Table of band gaps for crystals of space group P2_1/c

Here are the band gaps of 14 crystals of space group P2_1/c, as obtained from LAK calculations with VASP. The crystal structures were relaxed with r2SCAN beforehand, and these calculations use those geometries. The mean atomic mass column needs no calculation, since it is fixed by the formula.

| crystal | mean atomic mass (u) | band gap (eV) |
|---|---|---|
| LiBO2 | 12.4 | 6.298 |
| HfO2 | 70.2 | 4.798 |
| LuScAl2O6 | 37.0 | 3.857 |
| SiGeO4 | 27.5 | 3.340 |
| YNbO4 | 41.0 | 2.708 |
| TiSiO4 | 23.3 | 2.055 |
| K2GeBr6 | 70.0 | 1.610 |
| CrF2 | 30.0 | 1.511 |
| HgP4 | 64.9 | 1.114 |
| IrSnSe | 130.0 | 0.667 |
| Ca2TaBiO6 | 56.6 | 0.455 |
| RhBi2 | 173.6 | 0.000 |
| WO2 | 71.9 | 0.000 |
| TaAsO | 90.6 | 0.000 |

There is a tendency for the mean atomic mass to be lower where the band gap is larger. Compare HfO2 with CrF2: at 4.798 eV against 1.511 eV, the band gap of HfO2 is larger, while its mean atomic mass of 70.2 u is higher than the 30.0 u of CrF2. A further exception is LuScAl2O6 compared with TiSiO4. Its band gap is larger (3.857 eV vs. 2.055 eV), while its mean atomic mass is higher (37.0 u vs. 23.3 u).